# Table of bulk modulus and Poisson's ratio for crystals of three elements

The table lists the bulk modulus and Poisson's ratio of 9 crystals of three elements, calculated with PET-OMat-S in UPET.

```
crystal	bulk modulus (GPa)	Poisson's ratio
ZrTiN (Pmn2_1)	178	0.2505
Zr3HfN4 (P-6m2)	234	0.2508
Fe3NiB2 (Fmm2)	221	0.2824
Fe3CoNi3 (Cm)	156	0.3187
ZrNiH2 (Cmmm)	143	0.3387
LaLu3S4 (Pm-3m)	97	0.3435
AlCuPt (Imma)	154	0.3475
Hg2SeS (P3m1)	45	0.3515
GePbCl4 (R-3m)	40	0.4196
```

The bulk modulus and the Poisson's ratio tend to run in opposite directions: a higher bulk modulus usually comes with a lower Poisson's ratio. Zr3HfN4 does not follow this tendency: its bulk modulus is higher than that of ZrTiN (234 GPa compared with 178 GPa), yet its Poisson's ratio is higher (0.2508 compared with 0.2505). Among these crystals, the Poisson's ratio is highest for GePbCl4, at 0.4196, and lowest for ZrTiN, at 0.2505.